Net spin moments per atom of selected crystals of space group R-3m

For 11 crystals of space group R-3m, the net spin moments per atom given below were computed with SIESTA 5.4.2 at the PBE level. The geometries used here were obtained from an earlier relaxation with PBEsol. The mean atomic mass is fixed by the chemical formula and therefore does not depend on the calculations.

```
crystal     net moment per atom (μB)  mean atomic mass (u)
Ta7Fe6                          0.55                123.21
CrTlS2                          0.00                 80.12
Nb7Fe6                          0.51                 75.80
NiCu2Ag                         0.00                 73.41
Nb6Fe7                          0.65                 72.95
CrFeCu4Ge2                      0.82                 63.41
MnFe6Co                         2.06                 56.12
CrAgS2                          0.00                 56.00
V7Fe6                           0.39                 53.20
CaFe4O8                         0.46                 30.11
MgFeO2                          1.00                 28.04
```

No consistent trend connects the mean atomic mass with the net spin moment per atom in the present data.